**Crystals of space group I4/mmm compared by mean nearest-neighbour distance, density, density of states near the Fermi level and Fermi velocity**

Given: the mean nearest-neighbour distance, density, density of states near the Fermi level and Fermi velocity of 11 crystals of space group I4/mmm, as calculated with HISS in the unnamed plane-wave code.

| crystal | mean nearest-neighbour distance (Å) | density (g/cm³) | DOS within 0.2 eV of the Fermi level (states/eV per atom) | mean Fermi velocity (×10⁵ m/s) |
|---|---|---|---|---|
| PdPt2 | 2.75 | 18.48 | 1.07 | 5.2 |
| Zr3Ag | 3.04 | 7.33 | 0.98 | 3.2 |
| Nb2W | 2.77 | 11.99 | 0.85 | 5.7 |
| MgZr3 | 3.14 | 5.45 | 0.64 | 2.9 |
| Zr3Sn | 3.07 | 7.23 | 0.62 | 4.4 |
| AgPd3 | 2.75 | 11.37 | 0.60 | 5.1 |
| Pt3Mo | 2.71 | 19.08 | 0.46 | 6.6 |
| VW2 | 2.66 | 15.76 | 0.41 | 7.2 |
| VMo2 | 2.65 | 9.33 | 0.35 | 8.4 |
| AgAu3 | 2.90 | 16.55 | 0.21 | 15.6 |
| CuAu2 | 2.71 | 16.12 | 0.18 | 14.8 |

Where the mean nearest-neighbour distance is larger, the Fermi velocity tends to be lower. AgAu3 breaks this tendency: its mean nearest-neighbour distance is larger than that of Pt3Mo (2.90 Å against 2.71 Å), yet its Fermi velocity is higher (15.6 ×10⁵ m/s against 6.6 ×10⁵ m/s). Of these, MgZr3 has the largest mean nearest-neighbour distance (3.14 Å) and VMo2 the smallest mean nearest-neighbour distance (2.65 Å).